We calculate minimum direct gaps for 15 crystals of three elements with B3PW91, using PySCF, and list them below. Structure relaxation precedes these calculations and uses PBE+D3(BJ). The formula alone fixes the mean atomic mass, so no calculation enters that column.

<table>
<tr><th>crystal</th><th>structure</th><th>minimum direct gap (eV)</th><th>mean atomic mass (u)</th></tr>
<tr><td>BiSbS3</td><td>R3m</td><td>1.20</td><td>85</td></tr>
<tr><td>InAlN2</td><td>P-6m2</td><td>1.37</td><td>42</td></tr>
<tr><td>Al2PN</td><td>P-6m2</td><td>1.89</td><td>25</td></tr>
<tr><td>CuSbCl4</td><td>C2/m</td><td>1.92</td><td>55</td></tr>
<tr><td>SiPbI6</td><td>C2</td><td>1.93</td><td>125</td></tr>
<tr><td>CuBiCl4</td><td>C2/m</td><td>1.94</td><td>69</td></tr>
<tr><td>SnSeS</td><td>P2_1/m</td><td>2.00</td><td>77</td></tr>
<tr><td>HfSeS</td><td>P-3m1</td><td>2.05</td><td>97</td></tr>
<tr><td>MoSeS</td><td>P6_3mc</td><td>2.58</td><td>69</td></tr>
<tr><td>WMoS4</td><td>P-6m2</td><td>2.60</td><td>68</td></tr>
<tr><td>LiCuBr2</td><td>P-4m2</td><td>3.00</td><td>58</td></tr>
<tr><td>SiPbBr6</td><td>C2</td><td>3.52</td><td>89</td></tr>
<tr><td>AlBN2</td><td>P-6m2</td><td>3.91</td><td>16</td></tr>
<tr><td>AlB3N4</td><td>Pmm2</td><td>4.71</td><td>14</td></tr>
<tr><td>SiPbCl6</td><td>C2</td><td>5.12</td><td>56</td></tr>
</table>

In this set, minimum direct gaps do not follow mean atomic masses in any clear way.